### Computed bulk modulus and lattice parameter a for selected crystals with the cubic perovskite structure

We calculated the bulk modulus and lattice parameter a for 7 crystals with the cubic perovskite structure with MACE-MPA-0 in MACE 0.3.16. The results are given in the table.

```
crystal,bulk modulus (GPa),a (Å)
CsSnBr3,18.8,5.88
RbMnF3,54.5,4.33
KMnF3,58.5,4.28
NaMnF3,62.5,4.21
CaGeO3,154.5,3.79
TiBiO3,182.1,3.96
TiSnO3,186.5,3.94
```

The table showed a tendency for the bulk modulus to be lower in crystals whose lattice parameter a was larger. Comparing TiBiO3 with CaGeO3 gave a counterexample. The lattice parameter a of TiBiO3, 3.96 Å, was larger than that of CaGeO3, 3.79 Å, whereas its bulk modulus, 182.1 GPa, was higher than the 154.5 GPa found for CaGeO3.

Averaged over the 3 crystals that contain oxygen, the lattice parameter a was 3.90 Å. The remaining crystals averaged 4.67 Å. The largest lattice parameter a in the table belonged to CsSnBr3, at 5.88 Å, while CaGeO3 had the smallest lattice parameter a, at 3.79 Å. The values NaMnF3 4.21 Å, KMnF3 4.28 Å, RbMnF3 4.33 Å showed the lattice parameter a rising at each step as one element was taken further down its group.